## Table: minimum direct gap and volume per atom of crystals that contain iodine

Here are minimum direct gap and volume per atom for 12 crystals that contain iodine. None of these are measured. They were calculated with PBE+D3 in SIESTA.

```
crystal   structure  minimum direct gap (eV)  volume per atom (Å³)
BaCaI2F2        R3m                     3.72                28.873
RbNaHI         P4mm                     3.68                33.798
LaIO         P4/nmm                     3.20                26.330
AgI       rock salt                     2.58                28.363
CdIBr          P3m1                     2.26                33.006
PI3             R-3                     1.85                34.495
CuI            P3m1                     1.79                27.341
As2IBrO2       P4mm                     1.07                19.585
MgZnPI         P3m1                     0.96                28.394
Bi2IBr           Cm                     0.34                37.381
AgAuIBr        P3m1                     0.21                27.984
Cd2PI           R3m                     0.18                31.543
```

Sorting by volume per atom gives no clear order in minimum direct gap. The two look unrelated in this set. Bi2IBr has the largest volume per atom, at 37.381 Å³. As2IBrO2 has the smallest, at 19.585 Å³. The volume per atom of AgI is 28.363 Å³. For AgAuIBr, it is 27.984 Å³, nearly the same. But the minimum direct gap values are 2.58 eV and 0.21 eV.